## Sheets that contain bismuth, calculated band gap and mean nearest-neighbour distance

The table lists band gap and mean nearest-neighbour distance for 16 sheets that contain bismuth, calculated with PBE in GPAW.

| crystal | band gap (eV) | mean nearest-neighbour distance (Å) |
|---|---|---|
| Sc3BiTe2Se2S2 | 0.81 | 2.668 |
| ScSnBiSe4 | 0.93 | 2.838 |
| GaSnBiSe4 | 0.35 | 2.816 |
| SnBi2Te4 | 0.74 | 3.123 |
| BaSrBi4O8 | 2.88 | 2.156 |
| AgBiP2Te6 | 0.68 | 2.552 |
| BiSbI5Br | 2.33 | 2.994 |
| Bi2Te2O | 0.97 | 2.824 |
| GeSnBi4S8 | 0.00 | 2.720 |
| Bi6Te5Se3S | 0.95 | 3.017 |
| BiSb3Te2SeS3 | 1.06 | 2.721 |
| TaBiSe2S2 | 0.00 | 2.589 |
| In3BiTe4Se2 | 0.65 | 2.838 |
| Bi2As2Te3S3 | 0.47 | 2.671 |
| BiPTeSe2 | 0.18 | 2.613 |
| Bi3Se4 | 0.00 | 2.926 |

Here the mean nearest-neighbour distance says little about the band gap.